**Computed values of effective hole mass and effective electron mass for crystals that contain aluminium**

The table below lists the effective hole mass and effective electron mass of 10 crystals that contain aluminium, all of which I calculated with PBE in FLEUR. Before these calculations, I had relaxed the crystal structures with PBEsol.

\begin{tabular}{lrrr}
\hline
crystal & structure & hole mass (mₑ) & electron mass (mₑ) \\
\hline
Al2InSb3 & P3m1 & 0.1 & 0.05 \\
AlGaSbP & Pmm2 & 0.2 & 0.16 \\
AlGa2As2P & I-4m2 & 0.2 & 0.09 \\
AlInAsP & Pmm2 & 0.2 & 0.11 \\
YAlAsP & R3m & 0.4 & 0.59 \\
ScAlN2 & R-3m & 0.5 & 0.36 \\
AlBN2 & P3m1 & 0.9 & 0.50 \\
LaScAl2O6 & R32 & 1.0 & 2.08 \\
AlInCu2O4 & P2/m & 1.1 & 0.58 \\
ScAlIn2O6 & R3 & 1.5 & 0.31 \\
\hline
\end{tabular}

In general I found that a larger effective hole mass goes together with a larger effective electron mass, but not in every case. For ScAlIn2O6 and YAlAsP, the relation is reversed. The effective hole mass of ScAlIn2O6 is larger (1.5 mₑ against 0.4 mₑ), but its effective electron mass is smaller (0.31 mₑ against 0.59 mₑ). For the 3 crystals that contain oxygen, I got a mean effective hole mass of 1.2 mₑ, compared with 0.4 mₑ for all other crystals in the table. The effective hole mass ranges from 0.1 mₑ for Al2InSb3 to 1.5 mₑ for ScAlIn2O6.